Below are the volume per atom, effective electron mass and density of 14 crystals that contain tin, each calculated with PBE using GPAW.

| crystal | structure | volume per atom (Å³) | electron mass (mₑ) | density (g/cm³) |
|---|---|---|---|---|
| Hf4SiGeSn2O16 | Pmmm | 11.792 | 0.35 | 7.7 |
| Zr3TiNi4Sn4 | P-43m | 18.885 | 0.61 | 7.6 |
| HfAl2SnO6 | P4/mmm | 10.350 | 0.49 | 7.2 |
| Ba2TiSnO6 | Fm-3m | 13.792 | 0.47 | 6.5 |
| GeSnO4 | Pmn2_1 | 11.098 | 0.17 | 6.4 |
| SnTeO4 | Cmmm | 13.616 | 0.43 | 6.3 |
| KLaSn2O6 | P4/mmm | 13.774 | 0.20 | 6.2 |
| SiGeSn4O8 | P3m1 | 16.747 | 1.06 | 5.0 |
| SnTe2O6 | Pa-3 | 17.824 | 0.50 | 4.9 |
| Rb2Sn2O3 | R-3m | 24.496 | 0.33 | 4.4 |
| Si5GeSnC5 | R3 | 12.946 | 0.35 | 4.2 |
| RbKSn2O3 | R-3m | 23.576 | 0.32 | 4.1 |
| Li2CdSnS4 | Pmn2_1 | 23.388 | 0.27 | 3.3 |
| Si3SnS8 | C2 | 24.955 | 0.60 | 2.5 |

For volume per atom, the range runs from 10.350 Å³ for HfAl2SnO6 up to 24.955 Å³ for Si3SnS8. Crystals with a larger volume per atom mostly have a lower density, though not in every case. Zr3TiNi4Sn4 and Si5GeSnC5 do not fit the tendency. With 18.885 Å³ against 12.946 Å³, Zr3TiNi4Sn4 has the larger volume per atom, while its density of 7.6 g/cm³ is higher than the 4.2 g/cm³ of Si5GeSnC5. Why is Zr3TiNi4Sn4 denser than Si5GeSnC5 when its volume per atom is larger? Its mean atomic mass is 85.93 u, against 32.65 u for Si5GeSnC5, and that higher mass is enough to outweigh the larger volume. Averaged over the 4 crystals that contain germanium, the volume per atom is 13.146 Å³, against 18.466 Å³ for the rest. A calculation like this cannot tell me whether all of these crystals can be made. Some of them are known only on paper.